Calculated elastic constant C13, longitudinal speed of sound and Debye temperature of crystals that contain arsenic

All the values in the table below come from calculations, not measurements: PET-OMAD-S in UPET was used to work out the elastic constant C13, longitudinal speed of sound and Debye temperature of 9 crystals that contain arsenic.

\begin{tabular}{lrrrr}
\hline
crystal & structure & C13 (GPa) & longitudinal speed of sound (km/s) & elastic Debye temperature (K) \\
\hline
K4ZnAs2 & R-3m & 7 & 3.099 & 162 \\
K3Cu3As2 & R-3m & 19 & 3.338 & 213 \\
In8As4P3N & R3m & 36 & 4.227 & 253 \\
AlTlAsP & R3m & 33 & 4.209 & 259 \\
AlIn2AsN2 & I-4m2 & 97 & 5.017 & 287 \\
SrZn2As2 & P-3m1 & 33 & 4.307 & 295 \\
Al2SbAs & P3m1 & 31 & 4.893 & 303 \\
Ga2In2AsN3 & R3m & 69 & 5.103 & 332 \\
Al2AsN & P-4m2 & 89 & 7.023 & 504 \\
\hline
\end{tabular}

As a rule, crystals with a higher Debye temperature also have a higher longitudinal speed of sound, though there are exceptions. Not every pair follows this. The longitudinal speed of sound of AlTlAsP (4.209 km/s) is lower than that of In8As4P3N (4.227 km/s), even though AlTlAsP has a higher Debye temperature, 259 K against 253 K.